The following table holds 12 point defects in crystals that contain gold together with their density of states near the Fermi level, change in volume per atom and distance to the site's neighbours, all calculated by me with PBE in the unnamed plane-wave code.

\begin{tabular}{lrrrrr}
\hline
crystal & crystal structure & defect & DOS within 0.4 eV of the Fermi level (states/eV per atom) & change in volume (\%) & mean distance to neighbours (Å) \\
\hline
La2Au5Pd5 & P-3m1 & Y-doped, cell of 36 atoms & 0.41 & -0.78 & 3.473 \\
LuInAu2 & Heusler & Ag-doped, cell of 32 atoms & 0.37 & 0.05 & 3.033 \\
Cu5AuSn2 & Amm2 & 25\% Pb & 0.30 & 2.69 & 2.948 \\
Au & fcc & Co-doped, cell of 27 atoms & 0.43 & -1.08 & 2.883 \\
Au4Ru & R-3m & 25\% Pt, +1.5\% biaxial strain in the (0001) plane & 0.67 & 0.20 & 2.873 \\
Cu3AuSn4 & P2/m & Bi-doped, cell of 32 atoms & 0.37 & 1.05 & 2.866 \\
CuAu3Sn4 & P-3m1 & As-doped, cell of 32 atoms & 0.37 & -0.64 & 2.761 \\
AuPtSn2 & P-3m1 & Ga-doped, cell of 36 atoms & 0.42 & -0.96 & 2.737 \\
Cu5Au2Pd & P4/mmm & 25\% Hg & 0.29 & 1.35 & 2.731 \\
Fe2Ni2CuAu & Pm & 16.7\% Zn & 0.87 & -1.28 & 2.618 \\
LuAl7Au3 & R-3c & Li-doped, cell of 44 atoms & 0.21 & -0.23 & 2.580 \\
Au2PbP2 & Cmcm & Sn-doped, cell of 30 atoms & 0.33 & 3.82 & 2.568 \\
\hline
\end{tabular}

In this table Fe2Ni2CuAu with 16.7% Zn has the highest density of states near the Fermi level, 0.87 states/eV per atom, and Li-doped LuAl7Au3 the lowest, 0.21 states/eV per atom. In most cases, the crystal with the larger change in volume per atom has the lower density of states near the Fermi level. The tendency does not hold for Au4Ru with 25% Pt and Y-doped La2Au5Pd5: although the change in volume per atom of Au4Ru with 25% Pt (0.20 %) is larger than that of Y-doped La2Au5Pd5 (-0.78 %), the density of states near the Fermi level of Au4Ru with 25% Pt (0.67 states/eV per atom) is higher than that of Y-doped La2Au5Pd5 (0.41 states/eV per atom).